Below are PET-OMat-S values of elastic constant C12, density and shear modulus for 14 crystals that contain tin, obtained with UPET. The mean atomic mass is not a calculated result but follows from the formula.

| crystal | C12 (GPa) | density (g/cm³) | shear modulus (GPa) | mean atomic mass (u) |
|---|---|---|---|---|
| In2Au2SnSb (R3m) | 60.79 | 9.25 | 6.32 | 144 |
| NiAg2Sn (P3m1) | 68.48 | 9.03 | 14.35 | 98 |
| PtSnPb4C4 (P3m1) | 41.02 | 9.79 | 19.04 | 119 |
| SiSn2Pb (R3m) | 24.30 | 5.78 | 20.31 | 118 |
| MnPd2Sn (Heusler) | 119.26 | 9.69 | 23.29 | 97 |
| MgSnTeC (R3m) | 32.34 | 5.00 | 24.63 | 71 |
| GeSn (P3m1) | 27.15 | 5.26 | 24.64 | 96 |
| In2Cu9Sn (P-3m1) | 85.09 | 8.87 | 31.71 | 77 |
| LiMgPtSn (F-43m) | 75.05 | 8.41 | 34.83 | 86 |
| Sc3GeSn (Pm-3m) | 5.38 | 4.27 | 37.08 | 65 |
| ScAuSn (half-Heusler) | 69.55 | 8.68 | 39.69 | 120 |
| Ba3Sn2O7 (I4/mmm) | 55.96 | 6.55 | 60.47 | 63 |
| FeRu2Sn (Heusler) | 157.28 | 10.35 | 83.86 | 94 |
| GeSnC6 (P-42m) | 139.52 | 5.70 | 138.35 | 33 |

Shear modulus and mean atomic mass tend to move in opposite directions across the table. One departure: ScAuSn exceeds MgSnTeC in shear modulus (39.69 GPa against 24.63 GPa), while its mean atomic mass of 120 u is higher than the 71 u of MgSnTeC.

Extremes of shear modulus: GeSnC6 at 138.35 GPa and In2Au2SnSb at 6.32 GPa. A mean shear modulus of 66.69 GPa holds for the 3 crystals that contain germanium, compared with 32.59 GPa for the others.